# Crystals of space group P2/m that contain selenium: calculated lattice parameter b and density

For 7 crystals of space group P2/m that contain selenium, the lattice parameter b and density were calculated with PBE+D3(BJ) using GPAW, and the values are given below.

```
crystal	b (Å)	density (g/cm³)
SbAsTeSe2	3.981	6.20
Zr3TaSe8	3.644	6.48
ZrTiSe4	3.609	5.66
ScNbSe4	3.571	5.67
ZrTaSe4	3.566	7.28
HfTaSe4	3.563	8.35
HfNbSe4	3.554	7.33
```

Crystals with a higher density tend to have a smaller lattice parameter b. An exception is found in SbAsTeSe2 and ZrTiSe4: the density of SbAsTeSe2 is higher (6.20 g/cm³ against 5.66 g/cm³), yet its lattice parameter b is larger (3.981 Å against 3.609 Å). For SbAsTeSe2 a lattice parameter b of 3.981 Å was obtained, the largest in the set, and for HfNbSe4 one of 3.554 Å, the smallest.